## Calculated values: minimum direct gaps of crystals that contain caesium

This table covers 7 crystals that contain caesium. Their minimum direct gaps were obtained from calculations with revTPSS in VASP. A relaxation with r2SCAN preceded these calculations and supplied the crystal structures. Mean atomic masses in the table follow from the formulas and are not outputs of the calculations.

| crystal | structure | minimum direct gap (eV) | mean atomic mass (u) |
|---|---|---|---|
| Cs2InAgBr6 | Fm-3m | 0.40 | 96.79 |
| Cs2SnPbBr6 | Fm-3m | 1.14 | 107.12 |
| Cs4ZnAsP | R3m | 1.32 | 100.42 |
| CsAgCl2 | Cmcm | 2.82 | 77.92 |
| Cs2PbF6 | Fm-3m | 4.20 | 65.22 |
| CsCSN | Pnma | 4.57 | 47.75 |
| CsClO4 | F-43m | 6.11 | 38.73 |

As the minimum direct gap increases, the mean atomic mass tends to decrease. Take Cs2SnPbBr6 and Cs2InAgBr6. The minimum direct gap of Cs2SnPbBr6 is larger, 1.14 eV against 0.40 eV, but its mean atomic mass, 107.12 u, is higher than that of Cs2InAgBr6, 96.79 u. Of all entries, the largest minimum direct gap belongs to CsClO4 (6.11 eV) and the smallest minimum direct gap to Cs2InAgBr6 (0.40 eV).